### On the band gaps of crystals of two elements

The table below lists the band gaps of 17 crystals of two elements, which I calculated with HSE06 in the unnamed code. One column differs from the others: the mean atomic mass is given by the formula, not by the calculations.

<table>
<tr><th>crystal</th><th>structure</th><th>mean atomic mass (u)</th><th>band gap (eV)</th></tr>
<tr><td>Na2O</td><td>antifluorite</td><td>21</td><td>3.37</td></tr>
<tr><td>NaCl</td><td>zinc blende</td><td>29</td><td>6.20</td></tr>
<tr><td>GeS2</td><td>I-42d</td><td>46</td><td>3.78</td></tr>
<tr><td>KBr</td><td>P6_3/mmc</td><td>60</td><td>5.30</td></tr>
<tr><td>RbCl</td><td>rock salt</td><td>60</td><td>6.25</td></tr>
<tr><td>CdCl2</td><td>R-3m</td><td>61</td><td>4.80</td></tr>
<tr><td>La2O3</td><td>P-62m</td><td>65</td><td>2.76</td></tr>
<tr><td>CsH</td><td>rock salt</td><td>67</td><td>3.27</td></tr>
<tr><td>CdS</td><td>wurtzite</td><td>72</td><td>2.19</td></tr>
<tr><td>NaI</td><td>rock salt</td><td>75</td><td>4.69</td></tr>
<tr><td>SnS</td><td>rock salt</td><td>75</td><td>0.45</td></tr>
<tr><td>CuI</td><td>wurtzite</td><td>95</td><td>2.62</td></tr>
<tr><td>CsBr</td><td>rock salt</td><td>106</td><td>5.47</td></tr>
<tr><td>Sb2Te3</td><td>tetradymite</td><td>125</td><td>0.27</td></tr>
<tr><td>W2C</td><td>P-3m1</td><td>127</td><td>0.00</td></tr>
<tr><td>BaTe</td><td>rock salt</td><td>132</td><td>2.35</td></tr>
<tr><td>WTe2</td><td>P-6m2</td><td>146</td><td>1.53</td></tr>
</table>

If we sort the table by band gap, W2C comes at one end with 0.00 eV and RbCl at the other with 6.25 eV. Where the band gap is larger, the mean atomic mass is mostly lower. Compare CsBr and La2O3. The band gap is 5.47 eV for CsBr and 2.76 eV for La2O3, the mean atomic mass 106 u and 65 u. Here the crystal with the larger band gap has the higher mean atomic mass, contrary to the trend. Of the crystals in the table, 3 contain chlorine. Their mean band gap is 5.75 eV, against 2.72 eV for the remaining ones.